**Gap between filled and empty levels and maximum atomic spin moment across point defects in crystals that contain aluminium**

Below are gap between filled and empty levels and maximum atomic spin moment of 10 point defects in crystals that contain aluminium. All values come from WC calculations in SIESTA. All structures had been relaxed with PBE before these calculations.

```
crystal      crystal structure                                     defect  gap between filled and empty levels (eV)  max. spin moment of an atom (μB)
Al4C3                     R-3m  C vacancy (6-fold site), cell of 48 atoms                                      0.26                              0.18
AlInCu2O4                 Pnnm               In vacancy, cell of 31 atoms                                      0.00                              0.35
MgZnAl4O8                F-43m           H interstitial, cell of 29 atoms                                      0.83                              0.57
La3Al2GaO9               P-3m1               Al vacancy, cell of 44 atoms                                      0.00                              0.38
La2CrAlO6                  R-3        La-on-Al antisite, cell of 40 atoms                                      1.40                              2.64
TaNbAl2N4O2                 P1  N vacancy (site 4 of 4), cell of 29 atoms                                      0.33                              0.49
ScAl3N4                     Cm                 Hf-doped, cell of 32 atoms                                      0.00                              0.26
AlB5N6                    P31m  B vacancy (site 2 of 2), cell of 35 atoms                                      0.29                              0.54
Al2O3                      R-3                                   6.25% Ge                                      0.16                              0.34
AlGaO3                     R3c                 Pb-doped, cell of 40 atoms                                      0.00                              0.24
```

Where the gap between filled and empty levels is larger, the maximum atomic spin moment is mostly larger as well. The C vacancy in Al4C3 departs from this. Its gap between filled and empty levels is larger than that of the In vacancy in AlInCu2O4 (0.26 eV against 0.00 eV), yet its maximum atomic spin moment is smaller (0.18 μB against 0.35 μB).